Tabulated are calculated volume per atom and density (PBE, VASP) for 10 crystals of space group P6/mmm. Mean atomic masses are taken from the formulas rather than computed.

| crystal | volume per atom (Å³) | mean atomic mass (u) | density (g/cm³) |
|---|---|---|---|
| CuOs2 | 14.31 | 148.00 | 17.17 |
| HfBr | 25.37 | 129.20 | 8.46 |
| NaHf2 | 23.95 | 126.66 | 8.78 |
| Be2BiSb3 | 23.08 | 98.71 | 7.10 |
| LiY2Ge2 | 30.25 | 66.00 | 3.62 |
| HfB3 | 16.10 | 52.73 | 5.44 |
| ScGa2N3 | 19.48 | 37.74 | 3.22 |
| TiCuF4 | 10.50 | 31.23 | 4.94 |
| LiNbO3 | 16.74 | 29.57 | 2.93 |
| Al3C2 | 14.20 | 20.99 | 2.46 |

The density is highest for CuOs2, at 17.17 g/cm³, and lowest for Al3C2, at 2.46 g/cm³. Crystals with a higher mean atomic mass mostly have a higher density as well.

The trend does not hold for HfBr and NaHf2: with a higher mean atomic mass (129.20 u against 126.66 u), HfBr has a lower density (8.46 g/cm³ against 8.78 g/cm³). The lower density of HfBr relative to NaHf2, despite heavier atoms, follows from its larger volume per atom: 25.37 Å³ against 23.95 Å³.